Table: defect formation energy and outward shift of the neighbours for silicon vacancies

Each row of the table is one of 11 silicon vacancies. The defect formation energy and outward shift of the neighbours are given for each. The calculations used PBEsol and were run in VASP.

```
crystal    crystal structure                                                                 defect  defect formation energy (eV)  mean outward shift of neighbours (Å)
Co3NiSi8               Pm-3m                                           Si vacancy, cell of 23 atoms                          2.72                                   0.0
SnSiO4                  Cmmm  Si vacancy, +0.8% biaxial strain in the (001) plane, cell of 23 atoms                         13.52                                   0.2
Si3GeO8                 C2/m                             Si vacancy (site 1 of 2), cell of 35 atoms                         14.48                                   0.1
SiSn                    Imm2                             Si vacancy (site 3 of 3), cell of 29 atoms                          0.87                                  -0.5
SrCaSi                  Pnma                                           Si vacancy, cell of 23 atoms                          2.51                                   0.1
Si                       R-3                             Si vacancy (site 2 of 2), cell of 31 atoms                          2.41                                   0.0
Si5GeN8                  I-4                             Si vacancy (site 2 of 2), cell of 27 atoms                         10.48                                   0.2
W2MoSi5Ge               I4mm                             Si vacancy (site 2 of 5), cell of 35 atoms                          2.20                                   0.0
Si7GeSn2                Imm2                             Si vacancy (site 4 of 7), cell of 29 atoms                          1.68                                  -0.6
WMoSi2Ge2               P4mm              Si vacancy (next to 5 Ge, 4 Mo and 1 W), cell of 23 atoms                          2.40                                   0.0
NiSi                    Pnma                                           Si vacancy, cell of 31 atoms                          2.24                                   0.0
```

In this set, the Si vacancy in Si3GeO8 has the highest defect formation energy: 14.48 eV. The Si vacancy in SiSn lies at the other end, with 0.87 eV. There is a trend here. As the outward shift of the neighbours goes up, the defect formation energy tends to go up too. Expect some exceptions. Here is a case that breaks the rule. The Si vacancy in Si5GeN8 has an outward shift of the neighbours of 0.2 Å, the Si vacancy in Si3GeO8 one of 0.1 Å. So the outward shift of the neighbours is larger for the Si vacancy in Si5GeN8. Its defect formation energy is 10.48 eV, though, and that is lower than 14.48 eV for the Si vacancy in Si3GeO8.

These are neutral defects. Their energies are given for atoms exchanged with the pure elements.